Band gap, effective hole mass and effective electron mass of crystals that contain zinc: calculated values

The table lists the band gap, effective hole mass and effective electron mass of 11 crystals that contain zinc, calculated with r2SCAN in GPAW. The mean atomic mass was not a result of the calculations but followed from the chemical formula. Whether every crystal considered here can be synthesised was not addressed by these calculations, and some of them are known only in theory.

| crystal | structure | band gap (eV) | hole mass (mₑ) | electron mass (mₑ) | mean atomic mass (u) |
|---|---|---|---|---|---|
| Zn2TeSe | Pm | 1.506 | 0.25 | 0.1 | 84 |
| Zn3Cd3Te5S | P3m1 | 0.918 | 0.29 | 0.1 | 100 |
| ZnCd9Hg2S12 | Cm | 1.288 | 0.36 | 0.1 | 78 |
| MgZn3Se4 | P-4m2 | 2.166 | 0.36 | 0.1 | 67 |
| Zn5Se2S3 | Cm | 2.260 | 0.36 | 0.2 | 58 |
| ZnIn2Se2S2 | Cmm2 | 1.470 | 0.40 | 0.2 | 74 |
| Mg2Zn3Cd3O8 | Pm | 0.969 | 0.60 | 0.2 | 44 |
| ZnGeN2 | Pna2_1 | 2.331 | 0.57 | 0.2 | 42 |
| MgZn6CdO8 | Cm | 1.281 | 0.76 | 0.2 | 41 |
| CaZnO2 | R3m | 1.977 | 1.47 | 0.3 | 34 |
| Ca5ZnO6 | P-6m2 | 2.745 | 3.69 | 0.5 | 30 |

A larger effective hole mass was, as a rule, accompanied by a lower mean atomic mass. The comparison of ZnIn2Se2S2 with Zn5Se2S3 ran counter to this: an effective hole mass of 0.40 mₑ against 0.36 mₑ came with a mean atomic mass of 74 u against 58 u, so the mean atomic mass of ZnIn2Se2S2 was higher.